The table below holds the band gap, density, formation energy and volume per atom of 9 crystals that contain caesium, obtained from optB88-vdW calculations performed in SIESTA.

```
crystal                     band gap (eV)  density (g/cm³)  formation energy (eV/atom)  volume per atom (Å³)
Cs2InCuBr6 (P4/mmm)                  0.00              4.8                      -1.620                32.067
Cs2AgAuBr3Cl3 (Fmm2)                 0.00              5.0                      -1.456                30.457
Cs2InHgBr6 (P4/mmm)                  0.00              5.0                      -1.695                35.124
Cs2InAuBr6 (P4/mmm)                  0.00              5.2                      -1.571                33.905
Cs2AgAuBr2Cl4 (Fmmm)                 0.00              4.8                      -1.476                29.902
Cs2InAgBr6 (P4/mmm)                  0.00              4.7                      -1.642                33.862
CsHgBr3 (cubic perovskite)           0.00              5.4                      -1.505                35.293
CsYCdN2 (P222)                       0.37              4.7                      -0.594                25.660
Cs5Br2Cl3 (Immm)                     4.42              3.5                      -2.357                43.752
```

Among these crystals, the volume per atom of Cs5Br2Cl3 is largest, at 43.752 Å³. That of CsYCdN2 is smallest, at 25.660 Å³. Crystals with a larger volume per atom tend to have a lower formation energy.

Compared with Cs2InAgBr6, CsHgBr3 has a larger volume per atom, 35.293 Å³ against 33.862 Å³, and nevertheless a higher formation energy, -1.505 eV/atom against -1.642 eV/atom. The volume per atom grows steadily as one element descends its group: Cs2InCuBr6 32.067 Å³, Cs2InAgBr6 33.862 Å³, Cs2InAuBr6 33.905 Å³.